The data set covers 8 crystals that contain chlorine. For each of them it gives the band gap, formation energy, density and mean nearest-neighbour distance, calculated with HSE06 using the unnamed plane-wave code.

```
crystal	structure	band gap (eV)	formation energy (eV/atom)	density (g/cm³)	mean nearest-neighbour distance (Å)
KNaMnCl6	P312	2.4	-1.4097	2.080	2.440
KMnAgCl6	P312	1.5	-1.1089	2.631	2.440
CsSnCl3	Pnma	3.9	-1.5051	3.546	2.855
Cs4TlCl5	I4	5.3	-1.8881	3.614	3.321
Cs4Sn4BrCl11	Pm	3.8	-1.4923	3.616	2.861
PdSnCl6	R-3	0.0	-0.6320	3.636	2.460
Cs2Sn2Br5Cl	Pmc2_1	3.2	-1.3645	4.121	3.028
CoPtCl6	R-3	2.7	-0.7266	4.524	2.348
```

On the whole, band gap and formation energy move in opposite directions: where the band gap is larger, the formation energy tends to be lower. Against this tendency, Cs2Sn2Br5Cl has a larger band gap than KNaMnCl6 (3.2 eV against 2.4 eV) but a higher formation energy (−1.3645 eV/atom against −1.4097 eV/atom). At the top end of the band gap range stands Cs4TlCl5 with 5.3 eV. The bottom end is PdSnCl6 with 0.0 eV.